## Crystals of space group P4/mmm: maximum zone-centre phonon frequency without LO shift, formation energy and minimum optical phonon frequency

Here are 18 crystals of space group P4/mmm. The columns show maximum zone-centre phonon frequency without LO shift, formation energy and minimum optical phonon frequency. These are calculated values. The method is MACE-MPA-0, and the program is MACE.

| crystal | max. phonon at Γ, no LO shift (cm⁻¹) | formation energy (eV/atom) | min. optical phonon at Γ (cm⁻¹) |
|---|---|---|---|
| KYZr2O6 | 802 | −3.169 | −168.53 |
| La2MgSnO6 | 775 | −2.807 | −103.33 |
| La2TiRuO6 | 663 | −2.758 | −126.23 |
| Ca2NbRuO6 | 687 | −2.387 | −120.91 |
| ZrGeO4 | 626 | −2.271 | −306.79 |
| HfNbGe2O6 | 737 | −2.078 | −295.33 |
| La2GePbO6 | 624 | −2.034 | −275.10 |
| Sc2SnPbO6 | 660 | −1.416 | −286.00 |
| Gd4BiSbS4 | 306 | −1.317 | −38.61 |
| Li3SeS2 | 260 | −0.726 | −37.78 |
| CaMgNb2P4 | 420 | −0.584 | −86.21 |
| Ti2SiGe | 340 | −0.473 | 104.88 |
| Al2CoMo | 311 | −0.340 | 113.20 |
| Ta5Nb2Ru7 | 174 | −0.292 | 20.15 |
| TiCoGe2 | 225 | −0.211 | 89.13 |
| NaEuGa6 | 224 | −0.204 | −27.27 |
| NbW3C4 | 623 | 0.044 | −92.45 |
| Mg3Mn2Ni | 258 | 0.128 | 56.84 |

A higher formation energy mostly goes with a lower maximum zone-centre phonon frequency without LO shift. The link is not strict. NbW3C4 and Li3SeS2 break this trend. NbW3C4 has the higher formation energy of the two, 0.044 eV/atom against −0.726 eV/atom. Yet its maximum zone-centre phonon frequency without LO shift is higher: 623 cm⁻¹ against 260 cm⁻¹. The mean formation energy is −2.365 eV/atom for the 8 crystals that contain oxygen. It is −0.397 eV/atom for the remaining ones. This table has a convention worth knowing. Imaginary frequencies appear as negative values. When one shows up, the structure is not stable in this form.